The table lists the band gaps of 17 crystals of three elements, as calculated with r2SCANh in the unnamed plane-wave code. All crystal structures had first been relaxed with PBEsol before the values were calculated. The mean atomic mass given in the table is derived from the formula, not from the calculations.

```
crystal      structure  mean atomic mass (u)  band gap (eV)
MnCoF4            Cmmm                  31.6           3.38
ScPtSb    half-Heusler                 120.6           1.13
GaInO3              R3                  46.5           3.14
CdMoF6             R-3                  40.3           1.73
ScGaO3             R3c                  32.5           5.54
ScGaO3              R3                  32.5           5.52
SrCd2P2          P-3m1                  74.9           1.82
ZnCr2O4         spinel                  33.3           3.58
ScInN2            C2/m                  46.9           2.55
MgZn3O4             Cm                  35.6           2.72
LuGaO3              R3                  58.5           4.67
WTeO6              R-3                  50.9           3.08
In5Sb2P3         I-4m2                  91.1           0.70
CrCdF6             R-3                  34.8           2.20
Mg3Zn2O5        I4/mmm                  28.4           3.77
MgCdTe2          I-42d                  98.0           2.69
MgCdTe2            R3m                  98.0           2.42
```

Among the crystals listed, ScGaO3 (R3c) has the largest band gap, at 5.54 eV, and In5Sb2P3 the smallest, at 0.70 eV. Crystals with a larger band gap tend to have a lower mean atomic mass. Against this trend, the mean atomic mass of LuGaO3 (58.5 u) is higher than that of CrCdF6 (34.8 u), even though the band gap of LuGaO3 (4.67 eV) is larger than that of CrCdF6 (2.20 eV). The tendency is likewise not followed by MgCdTe2 (I-42d) and CdMoF6. The larger band gap is found for MgCdTe2 (I-42d) (2.69 eV, compared with 1.73 eV for CdMoF6), while the mean atomic mass of MgCdTe2 (I-42d), 98.0 u, is higher than that of CdMoF6, 40.3 u. The band gap of MgZn3O4 (2.72 eV) is nearly the same as that of MgCdTe2 (I-42d) (2.69 eV), but the mean atomic mass differs clearly: 35.6 u against 98.0 u.